# Calculated volume per atom, formation energy and Debye temperature of crystals of space group R3m that contain palladium

The table below lists the volume per atom, formation energy and Debye temperature of 8 crystals of space group R3m that contain palladium, which we calculate with MACE-MPA-0 in MACE. The mean atomic mass needs no calculation, since the formula fixes it.

```
crystal	volume per atom (Å³)	formation energy (eV/atom)	elastic Debye temperature (K)	mean atomic mass (u)
ScTaPd2Sn2	20.794	-0.5125	254.7	112.69
Co2PdRu2Si10	14.480	-0.3370	288.9	47.15
Mn2NiPdSb2	18.738	-0.2489	274.1	86.42
Ni2PdPt	13.493	0.0255	336.0	104.72
FeNi2Pd	12.555	0.0573	418.9	69.91
CoNi3Pd4	13.395	0.0714	371.2	82.59
CoNi2Pd	12.252	0.0855	445.7	70.68
Fe2Co2Pd	12.579	0.1024	364.5	67.20
```

Crystals with a higher Debye temperature mostly have a smaller volume per atom. Compare CoNi3Pd4 with Fe2Co2Pd: CoNi3Pd4 has the higher Debye temperature, 371.2 K against 364.5 K, while its volume per atom of 13.395 Å³ is larger than the 12.579 Å³ of Fe2Co2Pd. Averaging the Debye temperature gives 369.2 K over the 5 crystals that contain nickel and 302.7 K over the others.